Calculated maximum atomic spin moment and density of states near the Fermi level of films with (100) faces

Below are 6 films with (100) faces with their maximum atomic spin moment and density of states near the Fermi level, each calculated in FLEUR MaX-R8.1 using PBEsol. These calculations use structures relaxed earlier with PBE.

| crystal | crystal structure | film | max. spin moment of an atom (μB) | DOS within 0.2 eV of the Fermi level (states/eV per atom) |
|---|---|---|---|---|
| Ni3Pd2(100) | C2/m | 11.2 Å | 0.88 | 1.710 |
| Ni2Pt(100) | Immm | 6.7 Å | 0.87 | 1.644 |
| Ni3AuPt(100) | – | 8 Å, Au at the surface | 0.81 | 1.612 |
| FeNi6(100) | C2/m | 4.1 Å | 2.77 | 1.540 |
| Fe2Ni3(100) | – | 7 Å, Ni at the surface | 2.83 | 1.135 |
| FePt2Mo(100) | – | 9 Å, Fe at the surface | 2.98 | 1.032 |

A larger maximum atomic spin moment mostly comes with a lower density of states near the Fermi level. Exceptions exist, among them Ni3Pd2(100) and Ni3AuPt(100). The maximum atomic spin moment of Ni3Pd2(100) is larger (0.88 μB versus 0.81 μB), while its density of states near the Fermi level is higher (1.710 states/eV per atom versus 1.612 states/eV per atom). Of all entries, FePt2Mo(100) has the largest maximum atomic spin moment, 2.98 μB, and Ni3AuPt(100) the smallest, 0.81 μB. Crystals that contain iron (3 in the table) average 2.86 μB in maximum atomic spin moment, against 0.85 μB for the others.